Using CP2K with optB88-vdW, we calculated the distance to the site's neighbours and density of states near the Fermi level of 11 point defects in crystals that contain selenium. The results are tabulated here.

```
crystal	crystal structure	defect	mean distance to neighbours (Å)	DOS within 0.4 eV of the Fermi level (states/eV per atom)
NbMoSe4	P-6m2	25% Sb	2.8881	0.805
TaNbTe2SeS	P3m1	N-doped, cell of 36 atoms	2.0482	0.718
PdTeSe	P3m1	I-doped, cell of 27 atoms	2.7916	0.485
TaWTe2Se2	P3m1	Cl-doped, cell of 24 atoms	2.5599	0.477
TiMoSe4	P-6m2	Ta-doped, cell of 24 atoms	2.6021	0.443
HfTaSe4	P-3m1	S-doped, cell of 24 atoms	2.5253	0.348
HfPtTeSe3	Pm	8.33% I	2.9043	0.339
TiPt2SnSe8	P3m1	Sb-doped, cell of 48 atoms	2.7946	0.309
ReWMo2Se8	Imm2	6.25% P	2.4345	0.273
PtSeS	P3m1	25% P	2.4096	0.244
Pt4Se7S	Pm	7.14% As	2.5493	0.220
```

Across the set, density of states near the Fermi level spans 0.220 states/eV per atom (Pt4Se7S with 7.14% As) to 0.805 states/eV per atom (NbMoSe4 with 25% Sb). Within this table, density of states near the Fermi level gives little indication of distance to the site's neighbours. The 4 crystals that contain platinum have a mean density of states near the Fermi level of 0.278 states/eV per atom, the others 0.507 states/eV per atom.